A look at elastic constant C13, transverse speed of sound, Poisson's ratio and maximum zone-centre phonon frequency without LO shift in crystals that contain selenium

None of the numbers below were measured. The elastic constant C13, transverse speed of sound, Poisson's ratio and maximum zone-centre phonon frequency without LO shift of these 9 crystals that contain selenium were calculated with Stillinger-Weber in LAMMPS.

| crystal | structure | C13 (GPa) | transverse speed of sound (km/s) | Poisson's ratio | max. phonon at Γ, no LO shift (cm⁻¹) |
|---|---|---|---|---|---|
| CdSe | wurtzite | 29.65 | 2.33 | 0.2554 | 259.8 |
| Cd2TeSe | P3m1 | 28.69 | 2.04 | 0.2811 | 241.5 |
| Hg4Te3Se | P3m1 | 31.89 | 1.37 | 0.3459 | 202.3 |
| Hg4SeS3 | P3m1 | 45.38 | 1.70 | 0.3411 | 344.8 |
| Zn2Cd4SeS5 | P3m1 | 43.17 | 2.78 | 0.2776 | 443.1 |
| ZnCd4Te4Se | R3m | 29.29 | 1.93 | 0.3002 | 264.1 |
| Zn5Hg3SeS7 | P3m1 | 61.10 | 2.20 | 0.3487 | 454.1 |
| ZnCd5SeS5 | P31m | 33.79 | 2.84 | 0.2426 | 417.8 |
| Zn3Hg2Se3S2 | R3m | 47.17 | 2.05 | 0.3274 | 426.6 |

No crystal in the table exceeds the elastic constant C13 of Zn5Hg3SeS7, at 61.10 GPa, and none falls below that of Cd2TeSe, at 28.69 GPa. Crystals with a higher maximum zone-centre phonon frequency without LO shift tend to have a higher elastic constant C13 as well, though not in every case. ZnCd4Te4Se and Hg4Te3Se go against this trend. ZnCd4Te4Se has the higher maximum zone-centre phonon frequency without LO shift (264.1 cm⁻¹ against 202.3 cm⁻¹), yet its elastic constant C13 is lower, at 29.29 GPa against 31.89 GPa. Keep in mind that some of these crystals exist only on paper, and calculations like these cannot show whether all of them can be made.